For this exercise we calculated the maximum gap near the Fermi level, change in volume per atom, substitution energy and maximum atomic spin moment of 6 point defects in crystals that contain sulfur with rVV10, using the unnamed code, and collected the results in the table.

<table>
<tr><th>crystal</th><th>crystal structure</th><th>defect</th><th>max. gap near the Fermi level (eV)</th><th>change in volume (%)</th><th>substitution energy (eV)</th><th>max. spin moment of an atom (μB)</th></tr>
<tr><td>SnS2</td><td>CdI2 type</td><td>Mn-doped, cell of 27 atoms</td><td>0.42</td><td>-2.0</td><td>-0.2</td><td>2.9</td></tr>
<tr><td>Sb2S3</td><td>Pnma</td><td>Pd-doped, cell of 40 atoms</td><td>0.39</td><td>-0.8</td><td>1.1</td><td>0.3</td></tr>
<tr><td>MoS2</td><td>R3m</td><td>I-doped, cell of 48 atoms</td><td>0.68</td><td>2.3</td><td>2.1</td><td>0.2</td></tr>
<tr><td>SiS2</td><td>P2_1/c</td><td>Sb-doped, cell of 36 atoms</td><td>1.73</td><td>3.0</td><td>2.4</td><td>0.2</td></tr>
<tr><td>HfS2</td><td>CdI2 type</td><td>Mn-doped, cell of 27 atoms</td><td>0.64</td><td>-1.8</td><td>3.5</td><td>2.9</td></tr>
<tr><td>ZrS2</td><td>CdI2 type</td><td>Mo-doped, cell of 27 atoms</td><td>0.21</td><td>-2.1</td><td>3.7</td><td>1.3</td></tr>
</table>

Compare the maximum atomic spin moment with the change in volume per atom: where the first is larger, the second is usually smaller. The tendency does not hold for Mn-doped HfS2 and Mo-doped ZrS2. The maximum atomic spin moment of Mn-doped HfS2 is larger, 2.9 μB against 1.3 μB, but its change in volume per atom, -1.8 %, is larger than that of Mo-doped ZrS2, -2.1 %.

These are neutral defects. The energies assume that atoms are exchanged with the pure elements.